**Maximum gap near the Fermi level, change in volume per atom and distance to the site's neighbours of point defects in crystals that contain zinc**

In the following table, 8 point defects in crystals that contain zinc are compared by their maximum gap near the Fermi level, change in volume per atom and distance to the site's neighbours. These values come from calculations with PBEsol in Quantum ESPRESSO.

```
crystal,crystal structure,defect,max. gap near the Fermi level (eV),change in volume (%),mean distance to neighbours (Å)
Zn2SiO4,I-42d,"Sb-doped, cell of 28 atoms",1.564,5.139,1.98
BaZnSO,Cmcm,25% In,1.440,4.607,2.13
MgZn3O4,Amm2,"La-doped, cell of 32 atoms",1.198,4.287,2.27
MgZnO2,R-3m,"Ga-doped, cell of 28 atoms",2.344,1.792,2.08
ZnCd2Te2Se,Imm2,"Mg-doped, cell of 30 atoms",0.604,1.052,2.70
ZnIn4CdO8,F-43m,12.5% N,0.355,0.725,2.15
Mg3ZnCd2Se6,Cm,5.56% P,1.198,-0.463,2.50
ZnWO4,F-43m,12.5% V,3.963,-0.973,1.70
```

Of the crystals in the table, ZnWO4 with 12.5% V has the largest maximum gap near the Fermi level, at 3.963 eV, and ZnIn4CdO8 with 12.5% N has the smallest maximum gap near the Fermi level, at 0.355 eV. Crystals with a larger distance to the site's neighbours mostly have a smaller maximum gap near the Fermi level, although this is a tendency and not a strict rule. Mg3ZnCd2Se6 with 5.56% P and ZnIn4CdO8 with 12.5% N go against this tendency. Mg3ZnCd2Se6 with 5.56% P has the larger distance to the site's neighbours of the two (2.50 Å against 2.15 Å), but its maximum gap near the Fermi level (1.198 eV) is larger than that of ZnIn4CdO8 with 12.5% N (0.355 eV). A mean maximum gap near the Fermi level of 0.719 eV is found for the 3 crystals that contain cadmium, while the other crystals have a mean of 2.102 eV.